**Crystals that contain oxygen compared by onset of strong absorption, mean nearest-neighbour distance and refractive index at 589 nm**

Using VASP at the r2SCAN level, we computed the onset of strong absorption, mean nearest-neighbour distance and refractive index at 589 nm of 12 crystals that contain oxygen. The table collects these results.

| crystal | structure | onset of absorption above 10 per μm (eV) | mean nearest-neighbour distance (Å) | refractive index at 589 nm |
|---|---|---|---|---|
| LaSO | Cmce | 3.717 | 2.2891 | 2.5 |
| TaNbAl2O8 | P2 | 4.246 | 1.8933 | 2.2 |
| Be8S7O | Imm2 | 5.536 | 1.9568 | 2.3 |
| BaTiO3 | P4mm | 3.179 | 2.0972 | 2.5 |
| BaSnO3 | cubic perovskite | 5.484 | 2.2392 | 2.2 |
| LaSeO | Cmce | 2.430 | 2.3991 | 3.0 |
| PbZrO3 | cubic perovskite | 3.600 | 2.2485 | 2.6 |
| Li3BiO4 | I-43m | 2.353 | 1.9992 | 2.4 |
| LiNbO3 | P4mm | 4.195 | 1.9221 | 2.2 |
| GeSiO3 | cubic perovskite | 3.787 | 1.9372 | 2.6 |
| Sr2TaAlO6 | Fm-3m | 4.910 | 2.0882 | 2.1 |
| SiGeO4 | I-4 | 6.594 | 1.6441 | 1.6 |

The refractive index at 589 nm ranges from 1.6 for SiGeO4 to 3.0 for LaSeO. Crystals with a higher onset of strong absorption mostly have a lower refractive index at 589 nm, although this is a tendency rather than a strict rule. GeSiO3 and Li3BiO4 go against this. The onset of strong absorption is higher for GeSiO3 (3.787 eV) than for Li3BiO4 (2.353 eV), whereas the refractive index at 589 nm of GeSiO3, 2.6, is higher than that of Li3BiO4, 2.4. Another case that goes against the trend involves Be8S7O and TaNbAl2O8. Although the onset of strong absorption of Be8S7O (5.536 eV) is higher than that of TaNbAl2O8 (4.246 eV), the refractive index at 589 nm of Be8S7O (2.3) is higher than that of TaNbAl2O8 (2.2).